Quantum ESPRESSO calculations with LDA give the band gap, density and mean nearest-neighbour distance of the 10 crystals that contain zinc listed here. Unlike the other columns, the mean atomic mass is fixed by the formula alone.

| crystal | band gap (eV) | density (g/cm³) | mean atomic mass (u) | mean nearest-neighbour distance (Å) |
|---|---|---|---|---|
| BaZn (CsCl type) | 0.000 | 5.64 | 101.36 | 3.38 |
| LaZn (CsCl type) | 0.000 | 7.03 | 102.14 | 3.15 |
| Sc2ZnCd (Heusler) | 0.000 | 5.91 | 66.93 | 2.90 |
| ScZn (CsCl type) | 0.000 | 5.34 | 55.17 | 2.81 |
| CaZnHgTe3 (P3m1) | 0.365 | 5.71 | 114.81 | 2.73 |
| Zn2TeSe (P-4m2) | 0.883 | 5.78 | 84.33 | 2.48 |
| Li4Zn4As3P (P-43m) | 0.847 | 4.76 | 45.42 | 2.47 |
| Zn2TeSe (P3m1) | 0.411 | 5.77 | 84.33 | 2.46 |
| ZnGeP2 (I-42d) | 1.027 | 4.33 | 49.99 | 2.32 |
| BaSrZnMoO6 (F-43m) | 2.097 | 6.47 | 48.23 | 2.10 |

Where the band gap is larger, the mean nearest-neighbour distance is usually smaller. Counter to this, the mean nearest-neighbour distance of Zn2TeSe (P-4m2) (2.48 Å) is larger than that of Zn2TeSe (P3m1) (2.46 Å), although Zn2TeSe (P-4m2) has the larger band gap (0.883 eV against 0.411 eV). The mean nearest-neighbour distance ranges from 2.10 Å for BaSrZnMoO6 to 3.38 Å for BaZn.